We calculated the minimum direct gaps of 11 crystals of space group P-3m1 with HSE06@PBE in GPAW 26.7.0. The table reports the results. Before these calculations, the structures were relaxed with PBE+D3(BJ). The mean atomic mass is not a result of the calculations. It follows directly from the formula.

```
crystal     mean atomic mass (u)  minimum direct gap (eV)
Hf3SnSe8                   107.2                    1.723
ZrP2H2O6                    22.8                    6.338
ZnAl2SiO6                   24.3                    2.587
Zr2Hf3Se10                 100.5                    2.020
PtSn2S6                     69.4                    2.183
Hf3SnS8                     75.9                    2.548
Hf2SnSe6                   105.5                    1.663
Sb2S3                       67.9                    0.732
MgH2O2                      11.7                    6.351
HfSb2H2O6                   47.3                    4.724
Al2HgSiO6                   37.9                    1.831
```

Where the mean atomic mass is higher, the minimum direct gap is usually smaller. The tendency does not hold for Zr2Hf3Se10 and Sb2S3. Although the mean atomic mass is higher for Zr2Hf3Se10, at 100.5 u compared with 67.9 u, its minimum direct gap of 2.020 eV is larger than the 0.732 eV of Sb2S3.

For the 3 crystals that contain hydrogen, the mean minimum direct gap is 5.804 eV. It is 1.911 eV for all other crystals. The minimum direct gap is largest for MgH2O2 (6.351 eV). It is smallest for Sb2S3 (0.732 eV).